# The formation energy, maximum atomic spin moment and volume per atom of crystals of space group C2/m that contain oxygen

Below are calculated values for 12 crystals of space group C2/m that contain oxygen. The table gives the formation energy, maximum atomic spin moment and volume per atom, computed with PBE+U in VASP. The formula alone gives the mean atomic mass. No calculation was needed for it.

```
crystal,mean atomic mass (u),formation energy (eV/atom),max. spin moment of an atom (μB),volume per atom (Å³)
Rb4V2NiO6,46.0,-1.74,1.8,20.41
VTl5O5,104.8,-1.29,0.0,19.83
KCoMo2O8,34.8,-1.94,3.1,17.23
Sr2FeP2O8,32.4,-3.00,3.8,15.04
Ba2YFe3O7,49.5,-2.50,4.2,14.33
Sr2MnFe2O6,39.8,-2.13,4.0,14.21
KLi7Ni2O6,18.8,-1.73,1.6,11.30
CaV4Cu3O12,31.3,-2.11,1.0,10.15
ScV4Cu3O12,31.6,-2.13,1.3,10.07
Li4ScMn3O8,22.8,-2.43,3.8,9.70
Li3Co2RuO6,28.0,-1.75,2.6,9.41
Li3Ni4CuO8,27.9,-1.41,1.7,8.91
```

The mean atomic mass and the volume per atom tend to rise together. A higher mean atomic mass usually comes with a larger volume per atom. Compare Li3Co2RuO6 with KLi7Ni2O6. The mean atomic mass is 28.0 u for Li3Co2RuO6 and 18.8 u for KLi7Ni2O6. The volume per atom is 9.41 Å³ for Li3Co2RuO6 and 11.30 Å³ for KLi7Ni2O6, so it is smaller for the crystal with the higher mean atomic mass.

Ba2YFe3O7 and KCoMo2O8 form one more exception. The mean atomic mass is higher for Ba2YFe3O7 (49.5 u) than for KCoMo2O8 (34.8 u). The volume per atom, however, is smaller for Ba2YFe3O7. It is 14.33 Å³, compared with 17.23 Å³ for KCoMo2O8. At the top of the range in volume per atom is Rb4V2NiO6, with 20.41 Å³. At the bottom is Li3Ni4CuO8, with 8.91 Å³. The mean volume per atom is 9.83 Å³ for the 4 crystals that contain lithium, and 15.16 Å³ for the others.